For 9 crystals that contain sulfur we calculated the quasiparticle mass enhancement and maximum instantaneous d-shell moment with PBEsol+DMFT, using w2dynamics 1.1.5 on the bands of Quantum ESPRESSO 7.5. The results are collected in the table below. The geometries were taken from earlier relaxations performed with r2SCAN. The calculations assume a paramagnet at 600 K.

| crystal | mass enhancement | max. instantaneous moment of a d shell (μB) |
|---|---|---|
| V5S4 (I4/m) | 1.32 | 1.86 |
| VGe3S8 (Immm) | 1.70 | 1.82 |
| NbS (P6_3/mmc) | 1.18 | 1.77 |
| Nb2SeS (Pmm2) | 1.12 | 1.73 |
| Ti2S (P6_3/mmc) | 1.20 | 1.62 |
| Ba6Ni5S15 (R32) | 1.20 | 1.08 |
| CuS (zinc blende) | 1.04 | 0.56 |
| Sr2CuSO2 (Immm) | 1.02 | 0.50 |
| Sr2CuS3 (Immm) | 1.00 | 0.38 |

At 1.70, the quasiparticle mass enhancement of VGe3S8 is the largest in the set. The smallest value, 1.00, belongs to Sr2CuS3. The quasiparticle mass enhancement and the maximum instantaneous d-shell moment broadly increase together across the table. This tendency is not without exceptions. Ba6Ni5S15 has a larger quasiparticle mass enhancement than Nb2SeS (1.20 against 1.12), yet its maximum instantaneous d-shell moment is smaller (1.08 μB against 1.73 μB). The quasiparticle mass enhancement of NbS (1.18) is close to that of Ba6Ni5S15 (1.20), whereas their maximum instantaneous d-shell moments differ appreciably (1.77 μB and 1.08 μB). The mean quasiparticle mass enhancement is 1.02 for the 3 crystals that contain copper and 1.29 for those that do not.